## The minimum direct gap, formation energy and mean nearest-neighbour distance of crystals of space group Amm2

For 9 crystals of space group Amm2, we calculated the minimum direct gap, formation energy and mean nearest-neighbour distance with PBEsol, using GPAW. The results are collected in the table that follows.

| crystal | minimum direct gap (eV) | formation energy (eV/atom) | mean nearest-neighbour distance (Å) |
|---|---|---|---|
| Al3GaSb4 | 0.520 | -0.12 | 2.66 |
| NaLi2S3 | 1.495 | -0.88 | 2.40 |
| Na5LiS6 | 1.613 | -0.85 | 2.48 |
| TaPb2BiO6 | 1.773 | -1.69 | 2.07 |
| NaAgCl2 | 2.022 | -1.10 | 2.62 |
| Zr2HfGeO8 | 2.608 | -2.97 | 1.96 |
| GeSiO3 | 2.742 | -1.91 | 1.76 |
| KLaZr2O6 | 3.429 | -3.28 | 2.18 |
| SrZrO3 | 3.681 | -3.34 | 2.15 |

The formation energy and the mean nearest-neighbour distance are broadly linked, in that crystals with a higher formation energy mostly show a larger mean nearest-neighbour distance. Compare GeSiO3 and SrZrO3: the formation energy is higher for GeSiO3 (-1.91 eV/atom, against -3.34 eV/atom), while the mean nearest-neighbour distance is smaller (1.76 Å, against 2.15 Å).

Another case of this kind involves TaPb2BiO6 and KLaZr2O6. With a higher formation energy of -1.69 eV/atom against -3.28 eV/atom for KLaZr2O6, TaPb2BiO6 might be expected to follow the tendency, yet its mean nearest-neighbour distance of 2.07 Å is smaller than the 2.18 Å found for KLaZr2O6. No crystal here exceeds Al3GaSb4 in mean nearest-neighbour distance, which reaches 2.66 Å, and none falls below GeSiO3, at 1.76 Å. A calculation of this sort does not reveal whether all of these crystals can be synthesised. Several may exist only on paper.